Here are outward shift of the neighbours, density of states near the Fermi level and defect formation energy for 8 point defects in crystals that contain niobium. None of these are measured. They were calculated with r2SCAN in VASP.

\begin{tabular}{lrrrrr}
\hline
crystal & crystal structure & defect & mean outward shift of neighbours (Å) & DOS within 0.4 eV of the Fermi level (states/eV per atom) & defect formation energy (eV) \\
\hline
Nb2W2Mo & I4/mmm & Mo-on-Nb antisite, cell of 25 atoms & -0.021 & 0.48 & 0.12 \\
NbAl10Mo & P312 & Al vacancy (site 5 of 5), cell of 35 atoms & -0.007 & 0.47 & 2.48 \\
NbW4 & I4/mmm & Nb-on-W antisite (next to 4 Nb and 4 W), cell of 25 atoms & 0.013 & 0.40 & 0.16 \\
TiNb2MoN4 & P3m1 & Nb-on-Mo antisite, cell of 32 atoms & 0.007 & 0.39 & -1.81 \\
NbWC2 & P-6m2 & W-on-Nb antisite, cell of 32 atoms & -0.031 & 0.35 & 1.64 \\
Nb2MoSi6 & C222 & Si vacancy (next to 3 Mo, 2 Nb and 9 Si), cell of 35 atoms & -0.044 & 0.33 & 2.00 \\
TiTaNbC3 & I4mm & Ti-on-Nb antisite, cell of 30 atoms & -0.022 & 0.31 & -0.82 \\
ZrNbC2 & R-3m & Zr vacancy, cell of 27 atoms & 0.065 & 0.23 & 6.60 \\
\hline
\end{tabular}

The highest defect formation energy in the table belongs to the Zr vacancy in ZrNbC2. The lowest belongs to the Nb-on-Mo antisite in TiNb2MoN4. Knowing the defect formation energy of a crystal here does not help to guess its density of states near the Fermi level. The defect energies assume neutral defects. The reference for exchanged atoms is the pure elements.